Calculated mean nearest-neighbour distance and formation energy of crystals that contain aluminium

The data cover 6 crystals that contain aluminium. Their mean nearest-neighbour distance and formation energy were computed in SevenNet at the SevenNet-l3i5 level. Unlike the other columns, the mean atomic mass is fixed by the formula.

<table>
<tr><th>crystal</th><th>structure</th><th>mean nearest-neighbour distance (Å)</th><th>mean atomic mass (u)</th><th>formation energy (eV/atom)</th></tr>
<tr><td>YAl3O6</td><td>C2/m</td><td>1.8465</td><td>27</td><td>−3.054</td></tr>
<tr><td>YAlGa2N4</td><td>P-42m</td><td>1.9942</td><td>39</td><td>−0.824</td></tr>
<tr><td>Al12W</td><td>Im-3</td><td>2.7348</td><td>39</td><td>−0.110</td></tr>
<tr><td>Ti2AlRu3</td><td>P4/mmm</td><td>2.6409</td><td>71</td><td>−0.790</td></tr>
<tr><td>AlPd3</td><td>Cu3Au type</td><td>2.7689</td><td>87</td><td>−0.620</td></tr>
<tr><td>Sc2AlBi3</td><td>P-6m2</td><td>3.0199</td><td>124</td><td>−0.304</td></tr>
</table>

Crystals with a higher formation energy mostly have a larger mean nearest-neighbour distance as well. This is a tendency, and exceptions occur. Al12W and AlPd3 form an exception. The formation energy of Al12W is −0.110 eV/atom, against −0.620 eV/atom for AlPd3. The mean nearest-neighbour distance of Al12W is 2.7348 Å, which is smaller than the 2.7689 Å of AlPd3. Al12W has the highest formation energy, with −0.110 eV/atom. YAl3O6 has the lowest, with −3.054 eV/atom.